### Density and volume per atom across crystals that contain oxygen

Density and volume per atom, calculated with r2SCAN+rVV10 in the unnamed code, for 12 crystals that contain oxygen. Values are below. Not computed: mean atomic mass. It is fixed by the formula.

<table>
<tr><th>crystal</th><th>structure</th><th>density (g/cm³)</th><th>mean atomic mass (u)</th><th>volume per atom (Å³)</th></tr>
<tr><td>HfMoO5</td><td>Pm</td><td>6.3</td><td>51</td><td>13.273</td></tr>
<tr><td>ScFeBi2O6</td><td>R3</td><td>7.9</td><td>61</td><td>12.945</td></tr>
<tr><td>MoO3</td><td>Cmcm</td><td>4.9</td><td>36</td><td>12.274</td></tr>
<tr><td>ZnMoO4</td><td>C2/c</td><td>5.3</td><td>38</td><td>11.680</td></tr>
<tr><td>TiGeO4</td><td>F-43m</td><td>2.3</td><td>31</td><td>22.474</td></tr>
<tr><td>CaCo2O4</td><td>Pmmn</td><td>5.0</td><td>32</td><td>10.555</td></tr>
<tr><td>MgPb3O4</td><td>P4/mmm</td><td>8.7</td><td>89</td><td>16.849</td></tr>
<tr><td>ZrSnPb2O6</td><td>Fm-3m</td><td>8.7</td><td>72</td><td>13.824</td></tr>
<tr><td>ZrTi3O8</td><td>C222</td><td>4.2</td><td>30</td><td>12.051</td></tr>
<tr><td>SiO2</td><td>P6_222</td><td>2.5</td><td>20</td><td>13.572</td></tr>
<tr><td>HfGeO4</td><td>I4_1/a</td><td>8.5</td><td>53</td><td>10.253</td></tr>
<tr><td>ScAlIn2O6</td><td>P-6m2</td><td>5.6</td><td>40</td><td>11.779</td></tr>
</table>

Sorting by density roughly sorts by mean atomic mass too. A higher density mostly goes with a higher mean atomic mass. CaCo2O4 and MoO3 go against this. Density: 5.0 g/cm³ for CaCo2O4, 4.9 g/cm³ for MoO3. Mean atomic mass: 32 u for CaCo2O4, 36 u for MoO3. So CaCo2O4 has the higher density but the lower mean atomic mass.

These calculations do not show whether all of these crystals can be made. Some exist only on paper.